**Notes on Young's modulus and density of crystals that contain rhenium**

I ran PET-OMat-S calculations in UPET 0.3.1 for 16 crystals that contain rhenium and collected their Young's modulus and density in the table below.

```
crystal             Young's modulus (GPa)  density (g/cm³)
RuRe3 (P2_1/m)                      374.5             18.5
Ta2Re3 (R-3m)                       337.5             18.9
Co3Pt2Re3 (P-6m2)                   300.7             17.1
Co3Re (Imm2)                        289.2             12.9
Fe3Pt2Re3 (Amm2)                    289.2             16.9
Re5Mo3 (P4/mmm)                     258.0             16.5
GaIrRe6 (P4/nmm)                    250.0             19.0
MnReS4 (P2/m)                       224.9              6.7
ReMoO6 (P4mm)                       221.4              5.7
Re3W (P4/mmm)                       219.2             20.0
Mn3In2Re3C2 (Pmmm)                  207.4             12.0
CoReGe2 (P2_1)                      190.8             11.5
V3Pt2Re3 (P-6m2)                    156.3             15.7
ReW2S6O3 (Cmmm)                     143.7              4.8
ZnReS4 (P2/m)                       112.9              6.1
SrFeReAsO6 (R3)                      40.3              6.1
```

On the whole, the density is higher where the Young's modulus is higher. An exception is Co3Re: its Young's modulus is higher than that of Re3W (289.2 GPa against 219.2 GPa), yet its density is lower (12.9 g/cm³ against 20.0 g/cm³). For ReMoO6 I get a Young's modulus of 221.4 GPa and for Re3W one of 219.2 GPa, so nearly the same. Their densities, 5.7 g/cm³ and 20.0 g/cm³, are clearly apart.